Density of states near the Fermi level and defect formation energy for a set of tin vacancies

Listed: density of states near the Fermi level and defect formation energy of 7 tin vacancies, computed with LDA in GPAW.

| crystal | crystal structure | defect | DOS within 0.4 eV of the Fermi level (states/eV per atom) | defect formation energy (eV) |
|---|---|---|---|---|
| Si3Ge3Sn2C2 | R3m | Sn vacancy (4-fold site), cell of 29 atoms | 0.209 | -0.71 |
| GeSn3C2 | I-4m2 | Sn vacancy (2-fold site), cell of 29 atoms | 0.249 | 0.84 |
| SiSn | P3m1 | Sn vacancy (next to 4 Sn), cell of 23 atoms | 0.306 | 1.14 |
| Ta3SnS6 | P6_3/mcm | Sn vacancy, cell of 39 atoms | 0.366 | 1.25 |
| SrAg2Sn2 | I4/mmm | Sn vacancy, cell of 24 atoms | 0.434 | 1.46 |
| CaCdSn | P-62m | Sn vacancy (next to 3 Ca and 6 Cd), cell of 26 atoms | 0.267 | 1.57 |
| CuSnO2 | Pm | Sn vacancy (site 3 of 3), cell of 23 atoms | 0.424 | 3.34 |

Where the defect formation energy is higher, the density of states near the Fermi level is usually higher as well. Against this trend, the density of states near the Fermi level of the Sn vacancy in CaCdSn (0.267 states/eV per atom) is lower than that of the Sn vacancy in Ta3SnS6 (0.366 states/eV per atom), even though the defect formation energy of the Sn vacancy in CaCdSn (1.57 eV) is higher than that of the Sn vacancy in Ta3SnS6 (1.25 eV). Of all entries, the Sn vacancy in SrAg2Sn2 has the highest density of states near the Fermi level (0.434 states/eV per atom) and the Sn vacancy in Si3Ge3Sn2C2 the lowest (0.209 states/eV per atom). The defects carry no charge. Atoms are exchanged with the pure elements in the energies given.